### Computed density of states near the Fermi level and defect formation energy of point defects in crystals that contain carbon

Below are 9 point defects in crystals that contain carbon with their density of states near the Fermi level and defect formation energy. The values were calculated with PBEsol, using Quantum ESPRESSO 7.5.

| crystal | crystal structure | defect | DOS within 0.4 eV of the Fermi level (states/eV per atom) | defect formation energy (eV) |
|---|---|---|---|---|
| Si7C | P-4m2 | C vacancy, cell of 31 atoms | 0.1 | 0.442 |
| ZrHf4C5 | R-3m | C vacancy (site 2 of 3), cell of 29 atoms | 0.2 | 1.020 |
| Hf4CN3 | I4/mmm | Hf vacancy (next to 2 C and 4 N), cell of 31 atoms | 0.2 | 4.288 |
| MgPbSeC | R3m | Se-on-C antisite, cell of 28 atoms | 0.2 | -5.336 |
| Zr3HfCN3 | R3m | Zr-on-Hf antisite, cell of 32 atoms | 0.3 | 0.004 |
| TaSiC2 | P3m1 | H interstitial, cell of 37 atoms | 0.3 | 0.739 |
| TiNbC2 | P4/mmm | O interstitial, cell of 33 atoms | 0.3 | 1.650 |
| TaWSiC | C2/m | W-on-Si antisite, +1.2% biaxial strain in the (001) plane, cell of 24 atoms | 0.4 | 2.340 |
| ZrAlWC | P-6m2 | N interstitial, cell of 33 atoms | 0.5 | -1.073 |

The defect formation energy ranges from -5.336 eV for the Se-on-C antisite in MgPbSeC to 4.288 eV for the Hf vacancy in Hf4CN3. Across these crystals, the density of states near the Fermi level says little about the defect formation energy. These are neutral defects. The reference for the exchanged atoms is the pure elements.